The following table gives calculated values for the band gaps of 14 crystals that contain tellurium. The calculations were carried out in VASP 6.6.1 with B3LYP. The crystal structures used here had previously been relaxed with r2SCAN. The mean atomic mass given in the table is not a result of the calculations. It follows directly from the chemical formula.

```json
[
  {"crystal": "Ca4Te3Se", "structure": "P-4m2", "mean atomic mass (u)": 77.8, "band gap (eV)": 3.8},
  {"crystal": "Hg2TeS", "structure": "Cm", "mean atomic mass (u)": 140.2, "band gap (eV)": 0.6},
  {"crystal": "SrMgTe2", "structure": "R-3m", "mean atomic mass (u)": 91.8, "band gap (eV)": 2.9},
  {"crystal": "Cu2HgSiTe4", "structure": "I-42m", "mean atomic mass (u)": 108.3, "band gap (eV)": 1.1},
  {"crystal": "Pb3Te2S", "structure": "I4/mmm", "mean atomic mass (u)": 151.5, "band gap (eV)": 1.2},
  {"crystal": "BeTe", "structure": "zinc blende", "mean atomic mass (u)": 68.3, "band gap (eV)": 3.3},
  {"crystal": "HgPb5Te3S3", "structure": "P3m1", "mean atomic mass (u)": 143.0, "band gap (eV)": 1.1},
  {"crystal": "ZnInAsTe", "structure": "R3m", "mean atomic mass (u)": 95.7, "band gap (eV)": 1.1},
  {"crystal": "Zn6Te3Se2S", "structure": "P3m1", "mean atomic mass (u)": 80.4, "band gap (eV)": 1.7},
  {"crystal": "Mg3BeTe4", "structure": "P-43m", "mean atomic mass (u)": 74.0, "band gap (eV)": 3.7},
  {"crystal": "Cd2TeS", "structure": "Cm", "mean atomic mass (u)": 96.1, "band gap (eV)": 2.0},
  {"crystal": "Zn2TeS", "structure": "Cm", "mean atomic mass (u)": 72.6, "band gap (eV)": 2.7},
  {"crystal": "Zn5HgTe3S3", "structure": "P3m1", "mean atomic mass (u)": 83.9, "band gap (eV)": 1.3},
  {"crystal": "Li2ZnGeTe2Se2", "structure": "P1", "mean atomic mass (u)": 70.6, "band gap (eV)": 2.5}
]
```

Of the crystals in the table, Ca4Te3Se has the largest band gap, 3.8 eV, and Hg2TeS has the smallest, 0.6 eV. There is a general tendency for the mean atomic mass to be lower where the band gap is larger.

The tendency does not hold for every pair. Compare Ca4Te3Se and Li2ZnGeTe2Se2: Ca4Te3Se has the larger band gap (3.8 eV against 2.5 eV), while its mean atomic mass is higher (77.8 u against 70.6 u). The 4 crystals that contain mercury have a mean band gap of 1.0 eV, while the others have a mean of 2.5 eV.